Using the unnamed code with r2SCAN, I calculated the electron affinity, band gap and ionisation energy of 14 films that contain cadmium, and these are the values. Before these calculations, the structures were relaxed with PBEsol.

```
crystal             crystal structure    film  electron affinity (eV)  band gap (eV)  ionisation energy (eV)
Zn2Cd2TeS3(11-20)                P3m1   8.1 Å                     3.7          1.983                     5.6
CdTiO3(10-11)                     R-3  13.0 Å                     3.1          3.297                     6.4
MgCdSeS(11-20)                   P3m1   4.2 Å                     3.3          3.265                     6.6
SrCaCd4Sb4(010)                  C2/m   7.0 Å                     3.5          0.731                     4.2
Zn4CdS5(11-20)                    R3m   5.8 Å                     3.5          2.726                     6.2
Cd2H2BrClO2(11-20)               P3m1   3.7 Å                     3.8          3.939                     7.7
Ca3CdO4(110)                   P4/mmm   9.5 Å                     1.9          2.393                     4.3
CdTe(10-10)                    P3_121   5.2 Å                     3.9          1.608                     5.6
Zn3CdO4(11-20)                   P3m1   8.2 Å                     4.7          1.333                     6.0
TiCdCu2S4(100)                  I-42m  13.6 Å                     5.7          0.698                     6.4
CaCdGeP2(11-20)                P6_3mc   4.0 Å                     3.9          0.668                     4.5
CdSnSb2(11-20)                    R3m   4.6 Å                     4.2          0.858                     5.1
CdSe(10-10)                  wurtzite  18.6 Å                     4.5          1.409                     5.9
ZnBe2CdTe3Se(010)                  Cm  10.3 Å                     3.4          2.345                     5.7
```

Of all entries, Cd2H2BrClO2(11-20) shows the largest band gap, at 3.939 eV, while the smallest band gap belongs to CaCdGeP2(11-20), at 0.668 eV. Crystals with a larger band gap mostly have a smaller electron affinity. An exception to this tendency: Cd2H2BrClO2(11-20) has a band gap of 3.939 eV, above the 2.393 eV of Ca3CdO4(110), but its electron affinity (3.8 eV) is larger than that of Ca3CdO4(110) (1.9 eV).